This covers 6 films that contain oxygen. The electron affinity, ionisation energy and band gap in the table were all obtained from PBE+U calculations in GPAW. Before these calculations, the structures had been relaxed with PBEsol, which is another method.

```
crystal	crystal structure	film	electron affinity (eV)	ionisation energy (eV)	band gap (eV)
ScIn2Cu3O6(010)	C2/m	4.9 Å	3.78	4.58	0.80
InCu3O2(0001)	R-3m	6.5 Å	3.48	4.90	1.42
MnWO4(001)	P2/c	7.5 Å	4.30	6.05	1.75
VO2(001)	P4_2/mnm	5.6 Å	4.95	6.10	1.15
NbVO4(110)	I4_1md	4.7 Å	4.70	6.35	1.65
YVO4(100)	I4_1/amd	7.1 Å	4.01	7.29	3.28
```

At the top end for band gap is YVO4(100) with 3.28 eV. At the bottom is ScIn2Cu3O6(010) with 0.80 eV. Going up in band gap, the ionisation energy mostly goes up as well: a larger band gap tends to come with a higher ionisation energy. It doesn't hold for InCu3O2(0001) and VO2(001). With 1.42 eV against 1.15 eV, InCu3O2(0001) has the larger band gap of the two, yet its ionisation energy (4.90 eV) is lower than that of VO2(001) (6.10 eV).